Calculated volume per atom and electronic permittivity for 8 crystals of four elements are tabulated here. Method: PBEsol, program: unnamed code.

<table>
<tr><th>crystal</th><th>structure</th><th>volume per atom (Å³)</th><th>electronic relative permittivity</th></tr>
<tr><td>Ga3InC6N12</td><td>R3</td><td>12.06</td><td>4.50</td></tr>
<tr><td>MgTi2PbO6</td><td>Pmm2</td><td>12.67</td><td>5.35</td></tr>
<tr><td>Al2GaInN4</td><td>Pmm2</td><td>11.80</td><td>5.72</td></tr>
<tr><td>Ga4CN2O</td><td>I-42m</td><td>11.75</td><td>6.37</td></tr>
<tr><td>NbSn2BiO6</td><td>Amm2</td><td>16.37</td><td>6.06</td></tr>
<tr><td>Sr2ZnWO6</td><td>I4/m</td><td>12.34</td><td>4.84</td></tr>
<tr><td>Mg3TeSeS</td><td>P3m1</td><td>27.09</td><td>4.98</td></tr>
<tr><td>Ba2SrTi3O9</td><td>Pm</td><td>12.38</td><td>6.11</td></tr>
</table>

No clear link between the volume per atom and the electronic permittivity is visible here. Crystals that contain oxygen, 5 in all, show a mean electronic permittivity of 5.75. For the others the mean is 5.07. Ga4CN2O has the highest electronic permittivity (6.37), Ga3InC6N12 the lowest (4.50). A similar volume per atom does not ensure a similar electronic permittivity: Sr2ZnWO6 and Ba2SrTi3O9 have 12.34 Å³ and 12.38 Å³, yet 4.84 and 6.11.